## Crystals of space group Pm that contain oxygen: band gap and lattice parameter b

For 6 crystals of space group Pm that contain oxygen I calculated the band gap and lattice parameter b with vdW-DF-C09, using SIESTA, and collected the results in the table below.

| crystal | band gap (eV) | b (Å) |
|---|---|---|
| WMoO6 | 1.19 | 3.74 |
| TaNb2PO10 | 1.19 | 3.74 |
| TaNb2SbO10 | 0.76 | 3.86 |
| TaSbO5 | 0.59 | 3.84 |
| Hf2WSiO8 | 0.00 | 3.01 |
| TaNb2AsO10 | 0.00 | 3.78 |

There is no clear trend linking lattice parameter b and band gap among the entries here. In TaNb2PO10 1.19 eV, TaNb2AsO10 0.00 eV, TaNb2SbO10 0.76 eV, one element is replaced by heavier members of the same group, and the band gap shows no steady trend.